# Crystals of four elements compared by density and elastic constant C13

For 13 crystals of four elements we have calculated the density and elastic constant C13 with MACE-MPA-0, using MACE, and the results are collected in the following table.

| crystal | structure | density (g/cm³) | C13 (GPa) |
|---|---|---|---|
| Zr3Ta2CrC6 | P3m1 | 9.04 | 172.10 |
| ZrMoCN | P3m1 | 7.60 | 169.35 |
| CaNb2PbO6 | P4/mmm | 6.52 | 101.88 |
| Hf2NiPtSn2 | R3m | 11.57 | 94.28 |
| Co3PtSiS2 | R-3m | 8.08 | 86.06 |
| AlGaIn6N8 | P3m1 | 6.33 | 75.94 |
| Ca2TiGeO6 | R3 | 4.03 | 67.38 |
| MgGePN | P3m1 | 3.52 | 58.27 |
| GaIn2Sb2P | I-4m2 | 5.19 | 40.92 |
| AlIn2AuSb4 | P-4m2 | 5.94 | 39.36 |
| Mg2AlCuTe4 | I-42m | 4.31 | 37.79 |
| GaIn4Sb3As2 | R3m | 5.37 | 26.60 |
| Al2AsPO8 | I-4 | 2.36 | 15.81 |

The density ranges from 2.36 g/cm³ for Al2AsPO8 up to 11.57 g/cm³ for Hf2NiPtSn2. In most cases, a crystal with a higher elastic constant C13 also has a higher density, though this should be read as a tendency rather than a strict rule. The tendency does not hold for MgGePN and GaIn4Sb3As2. With a higher elastic constant C13 (58.27 GPa against 26.60 GPa), MgGePN still has a lower density (3.52 g/cm³ against 5.37 g/cm³). The 3 crystals that contain phosphorus have a mean density of 3.69 g/cm³, while the remaining ones average 6.88 g/cm³.